Here we have 7 films with (010) faces. Their minimum direct gap and ionisation energy were computed with PBE, using PySCF. Before these calculations, the crystal structures were relaxed with a different method, PBEsol.

```
crystal	crystal structure	film	minimum direct gap (eV)	ionisation energy (eV)
LaSi(010)	Pnma	4.0 Å	0.3	2.490
Ge2SnTe3(010)	Cm	4.2 Å	0.7	4.490
AlIn2Sb2P(010)	Imm2	4.4 Å	0.6	4.498
In3SbP2(010)	Imm2	12.9 Å	0.5	4.645
Ag2Se(010)	Cmcm	11.6 Å	0.9	5.128
InAlN2(010)	Pmc2_1	5.8 Å	1.6	5.232
CsPbBr3(010)	Pnma	9.1 Å	3.3	5.957
```

The highest ionisation energy in the table belongs to CsPbBr3(010) (5.957 eV), the lowest to LaSi(010) (2.490 eV). If you compare crystals two at a time, the one with the larger minimum direct gap mostly also has the higher ionisation energy. The tendency does not hold for Ge2SnTe3(010) and In3SbP2(010). The minimum direct gap is 0.7 eV for Ge2SnTe3(010) and 0.5 eV for In3SbP2(010), while the ionisation energy is 4.490 eV and 4.645 eV respectively, so the ionisation energy of Ge2SnTe3(010) is lower.